Table of lattice parameter a, effective hole mass, effective electron mass and band gap for crystals of space group P31m

The table lists the lattice parameter a, effective hole mass, effective electron mass and band gap of 6 crystals of space group P31m, calculated with AM05 in SIESTA.

| crystal | a (Å) | hole mass (mₑ) | electron mass (mₑ) | band gap (eV) |
|---|---|---|---|---|
| Al5InSb6 | 7.634 | 0.178 | 0.153 | 0.9 |
| Zn5CdTe6 | 7.598 | 0.230 | 0.086 | 1.2 |
| Zn6Te3Se2S | 7.200 | 0.232 | 0.104 | 0.5 |
| Mg3Zn3TeSe5 | 7.227 | 0.349 | 0.137 | 1.9 |
| Mg3Zn3Te5Se | 7.561 | 0.369 | 0.126 | 1.3 |
| ScAl2In3N6 | 5.887 | 0.566 | 0.197 | 1.4 |

Al5InSb6 has the largest lattice parameter a in the table (7.634 Å). The smallest belongs to ScAl2In3N6 (5.887 Å). Where the lattice parameter a is larger, the effective hole mass is usually smaller. One exception is Mg3Zn3Te5Se. It has a larger lattice parameter a than Zn6Te3Se2S, 7.561 Å against 7.200 Å, but a larger effective hole mass, 0.369 mₑ against 0.232 mₑ.